This table holds the calculated density of states near the Fermi level and maximum atomic spin moment of 6 point defects in crystals that contain cobalt. The calculations were done in the unnamed plane-wave code at the HSEsol level. The structures used here come from an earlier relaxation with r2SCAN.

```
crystal      crystal structure                                    defect  DOS within 0.4 eV of the Fermi level (states/eV per atom)  max. spin moment of an atom (μB)
TaAlCo2                Heusler  far pair of Ir dopants, cell of 32 atoms                                                        0.1                             1.484
MnCo2Si                Heusler                As-doped, cell of 32 atoms                                                        0.2                             3.493
In2CoAu2                  P3m1                Ga-doped, cell of 30 atoms                                                        0.2                             2.007
Al6Co3NiRu2               Pmmm                Ga-doped, cell of 24 atoms                                                        0.3                             1.223
Co                         fcc                In-doped, cell of 27 atoms                                                        0.4                             2.000
AlFeCo2                Heusler                Ga-doped, cell of 32 atoms                                                        0.4                             3.163
```

Knowing the density of states near the Fermi level of a crystal here does not tell you much about its maximum atomic spin moment.